### Calculated surface energy and electron affinity for films that contain gallium

Calculations with PBEsol in Quantum ESPRESSO give the surface energy and electron affinity of the 8 films that contain gallium shown in the table.

```
crystal,crystal structure,film,surface energy (J/m²),electron affinity (eV)
KGaF4(100),I-4m2,3.7 Å,0.17,3.439
NbGaO4(110),C2/m,10.8 Å,0.78,3.820
GaIn4Sb5(100),Imm2,9.1 Å,0.45,3.898
Ga3SbAs2(100),C2,18.5 Å,0.60,4.158
GaIn2As3(010),Cc,12.6 Å,0.59,4.228
GaIn4As2P3(11-20),R3m,6.2 Å,0.64,4.673
Ga3As2P(100),I-4m2,5.9 Å,0.79,4.938
AlGa2AsP2(11-20),P3m1,5.9 Å,0.90,5.090
```

The largest electron affinity in the table belongs to AlGa2AsP2(11-20), with 5.090 eV. The smallest belongs to KGaF4(100), with 3.439 eV. The surface energy and the electron affinity tend to rise together: where the surface energy is higher, the electron affinity is usually larger too. The trend does not hold for every pair. NbGaO4(110) has the higher surface energy (0.78 J/m² against 0.59 J/m²), yet its electron affinity is smaller than that of GaIn2As3(010) (3.820 eV against 4.228 eV). With surface energy values of 0.78 J/m² and 0.79 J/m², NbGaO4(110) and Ga3As2P(100) are almost equal in this respect. Their electron affinities, 3.820 eV and 4.938 eV, differ clearly. The mean electron affinity is 4.900 eV over the 3 crystals that contain phosphorus and 3.909 eV over the rest.